## Sheets that contain vanadium: band gap, mean nearest-neighbour distance and maximum atomic spin moment from calculation

All values of band gap, mean nearest-neighbour distance and maximum atomic spin moment in this table come from r2SCAN+rVV10 calculations performed with the unnamed code on 6 sheets that contain vanadium.

```
crystal	form	band gap (eV)	mean nearest-neighbour distance (Å)	max. spin moment of an atom (μB)
V2Br3F3	single layer	0.0	2.18	1.6
V2Br3Cl3	single layer	0.0	2.43	1.8
VCrCl2O2	single layer	0.3	2.09	2.4
VCrP2Se8	2 layers	0.3	2.26	2.9
V2Br3ClF2	single layer	0.5	2.22	1.6
V2Br3Cl2F	single layer	0.6	2.26	1.6
```

Comparing the maximum atomic spin moment with the mean nearest-neighbour distance across the table reveals no systematic trend. Of all entries, VCrCl2O2 has the smallest mean nearest-neighbour distance at 2.09 Å, whereas V2Br3Cl3 reaches 2.43 Å, the largest mean nearest-neighbour distance listed.